Mean nearest-neighbour distance and maximum zone-centre phonon frequency without LO shift of 10 crystals of four elements, from PET-MAD-S 1.6 calculations in UPET.

| crystal | structure | mean nearest-neighbour distance (Å) | max. phonon at Γ, no LO shift (cm⁻¹) |
|---|---|---|---|
| Ag3Bi2AsSe6 | P-3m1 | 2.8533 | 188 |
| ZnGaCuSb2 | Pmmm | 2.6797 | 202 |
| Zn5PbTe5Se | P3m1 | 2.6424 | 206 |
| ZrTa2MoSi2 | Fmm2 | 2.6070 | 393 |
| LiBe2GePb | P4/nmm | 2.5446 | 541 |
| LaYNi2S6 | P4/mmm | 2.4020 | 431 |
| Zr3HfC2N2 | Cm | 2.3012 | 606 |
| InBBiAs | R3m | 2.2934 | 592 |
| MgGaInO4 | R3m | 1.9840 | 668 |
| AuCSN | P6_3mc | 1.5601 | 2124 |

Crystals with a higher maximum zone-centre phonon frequency without LO shift mostly have a smaller mean nearest-neighbour distance. For LiBe2GePb the maximum zone-centre phonon frequency without LO shift is higher than for LaYNi2S6 (541 cm⁻¹, 431 cm⁻¹), but the mean nearest-neighbour distance is larger (2.5446 Å, 2.4020 Å). Of all entries, AuCSN has the highest maximum zone-centre phonon frequency without LO shift and Ag3Bi2AsSe6 the lowest maximum zone-centre phonon frequency without LO shift, with 2124 cm⁻¹ and 188 cm⁻¹.